## Crystals that contain nickel compared by formation energy and c-axis product of resistivity and mean free path

Here we compare 9 crystals that contain nickel. We calculate their formation energy and c-axis product of resistivity and mean free path with PBEsol, using VASP 6.6.1.

<table>
<tr><th>crystal</th><th>structure</th><th>formation energy (eV/atom)</th><th>c-axis product of resistivity and mean free path (×10⁻¹⁶ Ω m²)</th></tr>
<tr><td>KNi2Se2</td><td>I4/mmm</td><td>-0.54</td><td>29.6</td></tr>
<tr><td>Hf2Al3Ni</td><td>R-3m</td><td>-0.54</td><td>10.9</td></tr>
<tr><td>TiAl3Ni2</td><td>P-3m1</td><td>-0.52</td><td>8.8</td></tr>
<tr><td>AlNi</td><td>R-3m</td><td>-0.42</td><td>6.7</td></tr>
<tr><td>TiNi</td><td>P4/nmm</td><td>-0.32</td><td>13.8</td></tr>
<tr><td>NiAuSn2</td><td>P-3m1</td><td>-0.29</td><td>14.1</td></tr>
<tr><td>NiCu2AuSn2</td><td>I4mm</td><td>-0.12</td><td>18.1</td></tr>
<tr><td>FeNi2Pt</td><td>R-3m</td><td>0.00</td><td>10.3</td></tr>
<tr><td>MnFeCoNi</td><td>P3m1</td><td>0.00</td><td>7.6</td></tr>
</table>

KNi2Se2 has the largest c-axis product of resistivity and mean free path in the table, 29.6 ×10⁻¹⁶ Ω m², and AlNi has the smallest c-axis product of resistivity and mean free path, 6.7 ×10⁻¹⁶ Ω m². Knowing the c-axis product of resistivity and mean free path of a crystal in this table tells us little about its formation energy. If we take the 3 crystals that contain aluminium, their c-axis product of resistivity and mean free path averages 8.8 ×10⁻¹⁶ Ω m². The rest average 15.6 ×10⁻¹⁶ Ω m².